Change in volume per atom and maximum gap near the Fermi level for germanium-doped crystals

Below you will find 19 germanium-doped crystals, each with its change in volume per atom and maximum gap near the Fermi level. These numbers were calculated, not measured: the method is PBEsol, and the program is Quantum ESPRESSO.

```
crystal,crystal structure,defect,change in volume (%),max. gap near the Fermi level (eV)
YAl2InN4,P3m1,"Ge-doped, +3% biaxial strain in the (0001) plane, cell of 32 atoms",0.488,1.00
Al2BAsP2,I-4m2,"Ge-doped, cell of 30 atoms",3.353,0.47
Ga3AlN4,P3m1,"Ge-doped, cell of 32 atoms",1.631,1.94
BaCd2P2,P-3m1,"Ge-doped, cell of 30 atoms",0.651,0.41
AlGaB4N6,Pm,"Ge-doped, cell of 24 atoms",6.427,1.20
SrZn2P2,P-3m1,"Ge-doped, cell of 30 atoms",0.752,0.48
Ga4AsP3,P-43m,"Ge-doped, cell of 32 atoms",-0.110,1.00
HfCdAs2O8,I-4m2,"Ge-doped, cell of 36 atoms",-0.107,2.73
CaLi2SiO4,I-42m,"Ge-doped, cell of 32 atoms",1.552,4.93
AlB2N3,I-4m2,"Ge-doped, cell of 30 atoms",0.609,2.92
GaIn2P3,P3m1,"Ge-doped, +0.5% biaxial strain in the (0001) plane, cell of 24 atoms",-0.906,0.47
Sn3N4,P6_3/m,"Ge-doped, cell of 28 atoms",4.729,0.24
AlGa2AsP2,P3m1,"Ge-doped, cell of 24 atoms",0.424,0.71
AlGaIn2N4,P3m1,"Ge-doped, cell of 48 atoms",-0.929,0.22
NaPN2,I-42d,"Ge-doped, cell of 32 atoms",3.069,4.56
BPS4,I-4,"Ge-doped, cell of 30 atoms",5.780,1.65
AlGaInN3,P3m1,"Ge-doped, cell of 24 atoms",1.469,0.40
VBS4,I-4,"Ge-doped, cell of 30 atoms",-0.648,0.63
Al2GaAs2P,P3m1,"Ge-doped, cell of 24 atoms",0.341,0.90
```

- The largest change in volume per atom belongs to Ge-doped AlGaB4N6 (6.427 %), and the smallest to Ge-doped AlGaIn2N4 (−0.929 %).
- Knowing the change in volume per atom of a crystal here does not tell you much about its maximum gap near the Fermi level.
- We can split the table into two groups: 5 crystals that contain boron, with a mean change in volume per atom of 3.104 %, and the rest, with a mean of 0.932 %.